### Crystals that contain aluminium: calculated reflectances at 589 nm

For 6 crystals that contain aluminium, the reflectances at 589 nm were computed with HSE06+BSE. The program used was VASP 6.6.1. The table summarises the results. Before these calculations were made, the structures were relaxed with r2SCAN. The mean atomic mass given in the table is not a result of the calculations. It follows directly from the chemical formula.

```
crystal     structure  reflectance at 589 nm (%)  mean atomic mass (u)
AlN          wurtzite                       12.9                  20.5
LaAlO3           R-3c                       13.4                  42.8
TaNbAl2O8          P2                       14.7                  38.0
AlAgO2           R-3m                       18.2                  41.7
Sc2AlAg3O6       C2/m                       18.3                  44.7
ScAl2Ag3O6       C2/m                       18.6                  43.2
```

When we compare mean atomic mass and reflectance at 589 nm, we find that the two tend to rise together: a higher mean atomic mass mostly goes with a higher reflectance at 589 nm. The trend does not hold for LaAlO3 and TaNbAl2O8. Although the mean atomic mass of LaAlO3 is higher (42.8 u compared with 38.0 u), its reflectance at 589 nm of 13.4 % is lower than the 14.7 % of TaNbAl2O8.